Crystals of two elements: Fermi velocity, Debye temperature and elastic constant C44

Using VASP with PW91, we calculated the Fermi velocity, Debye temperature and elastic constant C44 of 8 crystals of two elements. The results are tabulated here.

```
crystal	mean Fermi velocity (×10⁵ m/s)	elastic Debye temperature (K)	C44 (GPa)
Ni3Ge (Cu3Au type)	1.583	447.4	101
Ni3Si (Cu3Au type)	1.621	539.3	124
FePt3 (Cu3Au type)	2.980	281.6	94
ScTe (NiAs type)	3.286	273.5	59
ScSe (NiAs type)	3.599	377.8	71
YCd3 (Fm-3m)	7.862	197.4	35
NaBi (P4/mmm)	9.703	163.6	11
ZrN (rock salt)	10.071	658.0	119
```

Among all entries, ZrN has the highest Debye temperature at 658.0 K, while NaBi has the lowest at 163.6 K. Where the elastic constant C44 is higher, the Debye temperature is usually higher too. For Ni3Si and ZrN, the trend is reversed: 124 GPa against 119 GPa in elastic constant C44, but 539.3 K against 658.0 K in Debye temperature, so the Debye temperature of Ni3Si is lower.